We begin with a table of 11 crystals that contain germanium. It shows the mean nearest-neighbour distance and band gap of each crystal, calculated in Quantum ESPRESSO 7.5 with PBE+U.

```
crystal,structure,mean nearest-neighbour distance (Å),band gap (eV)
TiGe2O6,C222,1.76,3.99
Li2TiGeO5,P4/nmm,1.83,3.77
Li4Ti2SiGeO10,P-4m2,1.79,3.69
HfGeO4,P2/c,1.93,3.35
Hf2TiGeO8,P2,1.95,3.32
HfTiGe2O8,I-4m2,1.82,2.91
HfTiSiGeO8,I-4m2,1.76,2.80
Ti2GePbO6,I4mm,1.96,2.15
HfGeO4,Cmmm,1.96,1.54
ZrGeO4,Cmmm,1.96,1.33
ZrGeO4,P-4m2,1.96,0.99
```

When we compare band gap and mean nearest-neighbour distance, we find that they tend to move in opposite directions: a larger band gap mostly goes with a smaller mean nearest-neighbour distance. The tendency does not hold for every pair. Compare Li2TiGeO5 and HfTiSiGeO8: Li2TiGeO5 has the larger band gap (3.77 eV against 2.80 eV), while its mean nearest-neighbour distance is larger (1.83 Å against 1.76 Å).